Calculated maximum atomic spin moment and maximum gap near the Fermi level of nitrogen-doped crystals

We ran PBE calculations in SIESTA on 10 nitrogen-doped crystals and collected their maximum atomic spin moment and maximum gap near the Fermi level in the table below.

| crystal | crystal structure | defect | max. spin moment of an atom (μB) | max. gap near the Fermi level (eV) |
|---|---|---|---|---|
| CdHClO | P6_3mc | N-doped, cell of 32 atoms | 0.6 | 1.9 |
| SiO2 | I-42d | N-doped, cell of 24 atoms | 0.7 | 4.4 |
| LaTaO4 | Cmc2_1 | N-doped, cell of 24 atoms | 0.6 | 2.0 |
| RbLaO2 | R-3m | N-doped, cell of 28 atoms | 0.7 | 2.2 |
| SnP2O7 | P-1 | N-doped, cell of 40 atoms | 0.7 | 1.9 |
| MgZn3O4 | Pmm2 | N-doped, cell of 32 atoms | 0.6 | 0.8 |
| NbBiO4 | Pnna | N-doped, cell of 48 atoms | 0.8 | 1.7 |
| BaCaW2O8 | I-4 | N-doped, cell of 24 atoms | 0.6 | 2.6 |
| NaNbO3 | R3c | N-doped, cell of 30 atoms | 0.7 | 1.4 |
| Mg2ZnO3 | P-3m1 | N-doped, cell of 54 atoms | 0.6 | 1.9 |

The maximum gap near the Fermi level ranges from 0.8 eV for N-doped MgZn3O4 up to 4.4 eV for N-doped SiO2. In this table, the maximum atomic spin moment and the maximum gap near the Fermi level show no clear relation to each other.